### Minimum direct gap, density and formation energy of crystals that contain niobium

Calculated values of minimum direct gap, density and formation energy are given for 6 crystals that contain niobium. All calculations were carried out in CP2K 2026.2 at the PBE level.

| crystal | minimum direct gap (eV) | density (g/cm³) | formation energy (eV/atom) |
|---|---|---|---|
| Li2NbVO6 (Amm2) | 2.17 | 3.106 | -2.3400 |
| TaNbS5 (P2_1/m) | 0.91 | 3.403 | -0.7660 |
| ScNbN2O (Cmmm) | 1.51 | 3.657 | -1.8650 |
| Li2NbAsO6 (R3) | 2.70 | 4.253 | -1.9429 |
| Ta3NbO10 (Amm2) | 2.71 | 5.410 | -2.8114 |
| Na2NbBiO6 (R3) | 1.27 | 5.601 | -1.7316 |

Crystals with a larger minimum direct gap tend to have a lower formation energy. Against this tendency, the formation energy of Li2NbAsO6 (-1.9429 eV/atom) is higher than that of Li2NbVO6 (-2.3400 eV/atom), even though the minimum direct gap of Li2NbAsO6 (2.70 eV) is larger than that of Li2NbVO6 (2.17 eV). Among the listed crystals, the formation energy of TaNbS5 is highest and that of Ta3NbO10 is lowest, with -0.7660 eV/atom and -2.8114 eV/atom respectively. Li2NbAsO6 and Ta3NbO10 have nearly the same minimum direct gap (2.70 eV and 2.71 eV), but clearly different values of the formation energy (-1.9429 eV/atom and -2.8114 eV/atom). Volumes from PBE are usually slightly larger than measured ones, which makes the densities slightly too low.